Calculated maximum atomic spin moment and maximum gap near the Fermi level of point defects in crystals that contain sodium

For 6 point defects in crystals that contain sodium, the maximum atomic spin moment and maximum gap near the Fermi level were calculated in GPAW at the HSE06@PBE level and are listed in the table. The crystal structures were relaxed beforehand with PBEsol.

```
crystal   crystal structure                                                defect  max. spin moment of an atom (μB)  max. gap near the Fermi level (eV)
Na2CdCl4               Pbam                     Cl interstitial, cell of 29 atoms                             0.222                                3.76
NaH               rock salt                           H vacancy, cell of 31 atoms                             0.020                                2.45
Na3BiO4                Cmmm      6.25% N, −0.8% biaxial strain in the (001) plane                             0.281                                2.02
NaBr              rock salt                          Br vacancy, cell of 31 atoms                             0.012                                3.89
NaLiCl2              P4/mmm  Cl vacancy (next to 4 Li and 2 Na), cell of 31 atoms                             0.021                                4.81
NaRhO2                 R-3m        25% Mg, −3% biaxial strain in the (0001) plane                             0.759                                2.28
```

The largest maximum gap near the Fermi level in the table belongs to the Cl vacancy in NaLiCl2 (4.81 eV), the smallest to Na3BiO4 with 6.25% N (2.02 eV). There is a general tendency for the maximum gap near the Fermi level to be smaller in crystals where the maximum atomic spin moment is larger. The Cl interstitial in Na2CdCl4 goes against this tendency. Its maximum atomic spin moment is larger than that of the H vacancy in NaH (0.222 μB against 0.020 μB), yet its maximum gap near the Fermi level is larger (3.76 eV against 2.45 eV).